The density of states near the Fermi level and work function of sheets that contain tin

Below are the density of states near the Fermi level and work function of 6 sheets that contain tin. None of these numbers comes from experiment. They were all calculated in GPAW 26.7.0 with local orbitals at the LDA level. The crystal structures were relaxed beforehand, with PBE+D3(BJ).

| crystal | DOS within 0.2 eV of the Fermi level (states/eV per atom) | work function (eV) |
|---|---|---|
| TaSnSe4 | 0.4 | 5.48 |
| ZrSnSe4 | 0.2 | 5.98 |
| TiSnSe4 | 0.2 | 5.84 |
| HfSnSe4 | 0.2 | 5.96 |
| TiSnSe2S2 | 0.2 | 6.11 |
| TiSnS4 | 0.2 | 6.48 |

In this set, TiSnS4 has the largest work function: 6.48 eV. TaSnSe4 lies at the other end, with 5.48 eV. Now compare density of states near the Fermi level and work function. Crystals with a higher density of states near the Fermi level mostly have a smaller work function. This is a tendency, not a strict rule.